**Density, volume per atom and formation energy across crystals that contain gallium**

Below are the density, volume per atom and formation energy of 12 crystals that contain gallium, each calculated with SevenNet-0+D3(BJ) using SevenNet.

| crystal | structure | density (g/cm³) | volume per atom (Å³) | formation energy (eV/atom) |
|---|---|---|---|---|
| ScGaO3 | Cm | 4.8 | 11.363 | −2.730 |
| Ba2AlGa3O8 | P3 | 4.8 | 15.926 | −2.501 |
| YGa2BiO6 | R3 | 7.5 | 11.780 | −2.200 |
| GaInO3 | R3m | 6.6 | 11.776 | −1.827 |
| AlGaBi2O6 | P-6m2 | 7.7 | 13.232 | −1.803 |
| Ga3AlN4 | Cm | 5.4 | 11.213 | −0.851 |
| GaAlN2 | P4/mmm | 5.9 | 8.828 | −0.832 |
| Ga2TeSe | P-6m2 | 5.3 | 27.141 | −0.426 |
| GaAlAs2 | Cm | 4.5 | 22.826 | −0.380 |
| GaTe | C2/m | 5.5 | 29.686 | −0.313 |
| Ga2In2SbAs3 | R3m | 5.5 | 27.058 | −0.160 |
| AlGa3Sb4 | Cm | 5.2 | 28.906 | −0.090 |

I see a tendency for a higher formation energy to go with a larger volume per atom. It is not without exceptions. I note an exception in GaAlN2 and Ba2AlGa3O8. The formation energy is −0.832 eV/atom for GaAlN2 and −2.501 eV/atom for Ba2AlGa3O8, and the volume per atom is 8.828 Å³ and 15.926 Å³, so the volume per atom of GaAlN2 is smaller.

Whether each crystal here can actually be made is beyond what these calculations show. Some exist only on paper.